# Lattice parameter b and lattice parameter c across a set of crystals of space group Pmc2_1 that contain palladium

Below, lattice parameter b and lattice parameter c for 13 crystals of space group Pmc2_1 that contain palladium. All of it was calculated in VASP at the r2SCAN level.

```
crystal,b (Å),c (Å)
PdPtSi2,6.048,5.582
NiPdSiGe,5.968,5.499
PdIrGe2,6.265,5.576
PdPtSiGe,6.137,5.668
NiPdGe2,6.071,5.535
Pd2SiGe,6.203,5.651
PdIrSi2,6.112,5.473
CoPdGe2,6.170,5.425
ScTaGa2Pd2,7.670,6.272
PdRuGe2,6.530,5.809
NiPdSi2,5.890,5.362
CoPdSi2,6.019,5.333
PdPtGe2,6.203,5.762
```

Crystals with a larger lattice parameter b tend to have a larger lattice parameter c as well, though not in every case. Take CoPdGe2 and PdPtSi2: the lattice parameter b is larger for CoPdGe2 (6.170 Å against 6.048 Å), but the lattice parameter c is smaller (5.425 Å against 5.582 Å). ScTaGa2Pd2 has the largest lattice parameter c in the table, 6.272 Å, while CoPdSi2 has the smallest, 5.333 Å.